Computed maximum gap near the Fermi level and maximum atomic spin moment across point defects in crystals that contain aluminium

The table below lists the maximum gap near the Fermi level and maximum atomic spin moment of 6 point defects in crystals that contain aluminium, all calculated with r2SCAN+D3(BJ)-ATM in the unnamed plane-wave code. The structures themselves come from an earlier relaxation with PBEsol.

| crystal | crystal structure | defect | max. gap near the Fermi level (eV) | max. spin moment of an atom (μB) |
|---|---|---|---|---|
| AlGa3SbAs2P | Cm | P interstitial, cell of 33 atoms | 0.5 | 0.22 |
| AlAsN2O | Cc | Hg-doped, cell of 30 atoms | 2.6 | 0.30 |
| Al4GaAsP4 | R3m | Ga-on-As antisite, cell of 70 atoms | 0.4 | 0.22 |
| AlGa3O6 | Cm | Ga vacancy (site 1 of 3), cell of 29 atoms | 3.2 | 0.53 |
| AlGaS3 | R3c | S-on-Al antisite, cell of 40 atoms | 0.6 | 0.23 |
| TaNbAl2O8 | Cm | Cd-doped, cell of 36 atoms | 3.4 | 0.33 |

Split the table in two. The 3 crystals that contain oxygen average 0.39 μB in maximum atomic spin moment, the remainder 0.22 μB. As a rule, maximum gap near the Fermi level and maximum atomic spin moment rise together in this table. Not every pair fits. With a maximum gap near the Fermi level of 3.4 eV, Cd-doped TaNbAl2O8 is ahead of the Ga vacancy in AlGa3O6 at 3.2 eV, but its maximum atomic spin moment of 0.33 μB is smaller than the 0.53 μB of the Ga vacancy in AlGa3O6.